### Density and volume per atom for a set of crystals that contain sulfur

Below are density and volume per atom for 11 crystals that contain sulfur, as obtained from calculations with HSE06+D3 in VASP.

<table>
<tr><th>crystal</th><th>structure</th><th>density (g/cm³)</th><th>volume per atom (Å³)</th></tr>
<tr><td>ZrS2</td><td>CdI2 type</td><td>3.7</td><td>23.19</td></tr>
<tr><td>SiSeS</td><td>P2/m</td><td>3.8</td><td>20.02</td></tr>
<tr><td>InS</td><td>P6_3/mmc</td><td>4.5</td><td>26.85</td></tr>
<tr><td>HfTiS4</td><td>C2/m</td><td>4.7</td><td>21.03</td></tr>
<tr><td>BiSbS4</td><td>P1</td><td>5.2</td><td>24.37</td></tr>
<tr><td>PtSnS4</td><td>P2/m</td><td>5.8</td><td>21.05</td></tr>
<tr><td>BiS2</td><td>C2/m</td><td>6.3</td><td>24.12</td></tr>
<tr><td>Mo4Se7S</td><td>R3m</td><td>6.7</td><td>19.87</td></tr>
<tr><td>Bi6Te3Se2S4</td><td>Cm</td><td>7.1</td><td>29.80</td></tr>
<tr><td>Bi4Te3SeS2</td><td>Cm</td><td>7.4</td><td>30.75</td></tr>
<tr><td>WSeS</td><td>P-3m1</td><td>8.6</td><td>19.08</td></tr>
</table>

Of all entries, Bi4Te3SeS2 shows the largest volume per atom (30.75 Å³) and WSeS the smallest (19.08 Å³). Within this set, density does not follow volume per atom in any clear way. Density follows directly from two quantities, the mean atomic mass and the volume per atom. In u and Å³, their ratio times 1.6605 is the density in g/cm³. With almost equal volume per atom values, 20.02 Å³ for SiSeS and 19.87 Å³ for Mo4Se7S, the two differ clearly in density: 3.8 g/cm³ against 6.7 g/cm³. Mean volume per atom: 27.26 Å³ for the 4 crystals that contain bismuth, 21.58 Å³ for the remaining ones.